## The maximum atomic spin moment and gap between filled and empty levels of point defects in crystals that contain yttrium

Calculations with LAK, carried out in VASP, give the maximum atomic spin moment and gap between filled and empty levels of the 7 point defects in crystals that contain yttrium listed below. All calculations start from structures relaxed earlier with r2SCAN.

```
crystal    crystal structure                                            defect  max. spin moment of an atom (μB)  gap between filled and empty levels (eV)
LaYAl2O6                Imm2                       Y vacancy, cell of 39 atoms                               0.4                                     0.000
Y3Sc2AlN6               P3m1                                           5.56% C                               0.3                                     0.000
Y2TaNbO8                  C2  Nb-on-Y antisite (site 2 of 2), cell of 24 atoms                               1.6                                     0.549
Y3ScO6                    R3                        Ba-doped, cell of 30 atoms                               0.2                                     0.022
Y3InN4                  R-3m                        Cd-doped, cell of 32 atoms                               0.1                                     0.000
YNbO4                   P2/c                 Cu interstitial, cell of 25 atoms                               0.8                                     0.383
Y2O3                   P-3m1                                           11.1% N                               0.6                                     1.047
```

On the whole, a larger maximum atomic spin moment goes with a larger gap between filled and empty levels in this table. An exception to the tendency is found in the Y vacancy in LaYAl2O6 and Ba-doped Y3ScO6, where the maximum atomic spin moment is larger for the Y vacancy in LaYAl2O6 (0.4 μB versus 0.2 μB) while the gap between filled and empty levels of the Y vacancy in LaYAl2O6 is smaller (0.000 eV versus 0.022 eV).